The density, volume per atom and maximum atomic spin moment below were calculated for 8 crystals that contain manganese with RPBE, using GPAW. Unlike the other columns, the mean atomic mass is taken from the formula.

```
crystal            density (g/cm³)  volume per atom (Å³)  mean atomic mass (u)  max. spin moment of an atom (μB)
MnNiGe (P6_3/mmc)              7.9                 13.10                 62.09                             2.998
MnAl (CsCl type)               4.9                 13.94                 40.96                             2.616
MnZn (CsCl type)               6.9                 14.41                 60.16                             3.415
MnAu (CsCl type)              12.3                 17.06                125.95                             3.892
LaMn2Si2 (I4/mmm)              5.8                 17.60                 60.99                             2.017
MnHg (CsCl type)              11.2                 18.89                127.76                             3.814
Mn2TeO (P3m1)                  5.2                 20.40                 63.37                             4.282
MnHgS2 (P-4m2)                 5.2                 25.39                 79.91                             4.235
```

MnHgS2 has the largest volume per atom in the table, 25.39 Å³, and MnNiGe the smallest volume per atom, 13.10 Å³. Crystals with a larger volume per atom mostly have a larger maximum atomic spin moment as well. One exception is LaMn2Si2 compared with MnNiGe: a larger volume per atom (17.60 Å³ against 13.10 Å³), but a smaller maximum atomic spin moment (2.017 μB against 2.998 μB).